**A table of density and mean nearest-neighbour distance for crystals that contain selenium**

We calculated the density and mean nearest-neighbour distance of 12 crystals that contain selenium with LDA, using SIESTA 5.4.2, and collect the results here. The column with the mean atomic mass needs no calculation, since it follows from the formula.

```
crystal       structure  density (g/cm³)  mean nearest-neighbour distance (Å)  mean atomic mass (u)
HfTeSe              R3m              8.2                                2.728                   128
TaWTeSe3           P3m1              9.5                                2.590                   122
ZrWMo2Te6Se2         Pm              8.0                                2.659                   116
Cd3Hg2Se5         I-4m2              6.8                                2.622                   113
HfSe2            Pca2_1              8.6                                2.605                   112
CdHgSeS          P222_1              6.7                                2.549                   106
PdSe           P4_2/mmc              7.3                                2.430                    93
SnSe2         CdI2 type              6.1                                2.732                    92
GeSn3Se8          P-3m1              6.1                                2.664                    88
GaSe              P-6m2              5.2                                2.438                    74
ZnCd2SeS2          P3m1              5.1                                2.423                    72
Mg4Te2SeS         P-42m              3.4                                2.566                    58
```

The density spans from 3.4 g/cm³ for Mg4Te2SeS to 9.5 g/cm³ for TaWTeSe3. If you sort the crystals by mean atomic mass, the density mostly increases along with it, though a few crystals break the pattern. One exception is ZrWMo2Te6Se2, with a mean atomic mass of 116 u and a density of 8.0 g/cm³, compared with HfSe2, with a mean atomic mass of 112 u and a density of 8.6 g/cm³. Its mean atomic mass is higher, but its density is lower. The atoms of ZrWMo2Te6Se2 are heavier, yet it is the less dense of the two. The reason is that they take up more room: 24.2 Å³ per atom against 21.8 Å³ for HfSe2. The 3 crystals that contain sulfur have a mean density of 5.1 g/cm³, and the others one of 7.3 g/cm³.